### Density of states near the Fermi level and defect formation energy computed for hydrogen interstitials in crystals that contain nitrogen

Below are calculated values of the density of states near the Fermi level and defect formation energy for 15 hydrogen interstitials in crystals that contain nitrogen, obtained with PBEsol in VASP 6.6.1.

| crystal | crystal structure | defect | DOS within 0.4 eV of the Fermi level (states/eV per atom) | defect formation energy (eV) |
|---|---|---|---|---|
| Zr2HfNb3N6 | Amm2 | H interstitial, cell of 25 atoms | 0.3 | 0.493 |
| ZrN | NiAs type | H interstitial, +0.8% biaxial strain in the (0001) plane, cell of 37 atoms | 0.2 | 0.497 |
| TaNb3N4 | P-6m2 | H interstitial, cell of 25 atoms | 0.1 | 0.768 |
| InN | rock salt | H interstitial, cell of 33 atoms | 0.1 | 1.001 |
| Zr2Hf3N5 | R-3m | H interstitial, cell of 31 atoms | 0.3 | 1.241 |
| TiNb2MoN4 | P2/m | H interstitial, cell of 33 atoms | 0.3 | 1.290 |
| NbMoN2 | P-6m2 | H interstitial, cell of 37 atoms | 0.4 | 1.310 |
| Ti3CN2 | P-3m1 | H interstitial, cell of 49 atoms | 0.3 | 1.375 |
| CrMo3N4 | P-6m2 | H interstitial, cell of 33 atoms | 0.5 | 1.393 |
| Hf5CN4 | R-3m | H interstitial, cell of 31 atoms | 0.3 | 1.424 |
| TiVCN | R3m | H interstitial, cell of 29 atoms | 0.4 | 1.500 |
| Zr2Ti3N5 | R-3m | H interstitial, cell of 41 atoms | 0.4 | 1.684 |
| TaWN2 | Pmm2 | H interstitial, cell of 33 atoms | 0.4 | 1.709 |
| TaMoN2 | P-3m1 | H interstitial, cell of 33 atoms | 0.4 | 1.791 |
| VMoN2 | P-3m1 | H interstitial, cell of 37 atoms | 0.5 | 1.887 |

Across the table, the defect formation energy ranges from 0.493 eV for the H interstitial in Zr2HfNb3N6 to 1.887 eV for the H interstitial in VMoN2. The defect formation energy and the density of states near the Fermi level broadly rise together: a higher defect formation energy usually comes with a higher density of states near the Fermi level.

The H interstitial in TaWN2 and the H interstitial in CrMo3N4 run against this tendency. Although the defect formation energy of the H interstitial in TaWN2 is higher, 1.709 eV as against 1.393 eV, its density of states near the Fermi level (0.4 states/eV per atom) is lower than that of the H interstitial in CrMo3N4 (0.5 states/eV per atom). The same holds for the H interstitial in InN relative to the H interstitial in Zr2HfNb3N6, where the defect formation energy is higher for the H interstitial in InN (1.001 eV versus 0.493 eV) while the density of states near the Fermi level is lower for the H interstitial in InN, at 0.1 states/eV per atom against 0.3 states/eV per atom. A similar defect formation energy, 1.375 eV for the H interstitial in Ti3CN2 and 1.393 eV for the H interstitial in CrMo3N4, does not mean a similar density of states near the Fermi level here: the values are 0.3 states/eV per atom and 0.5 states/eV per atom. The mean defect formation energy is 0.965 eV among the 4 crystals that contain niobium and 1.409 eV among those that do not. The defect energies refer to neutral defects, with atoms exchanged with the pure elements.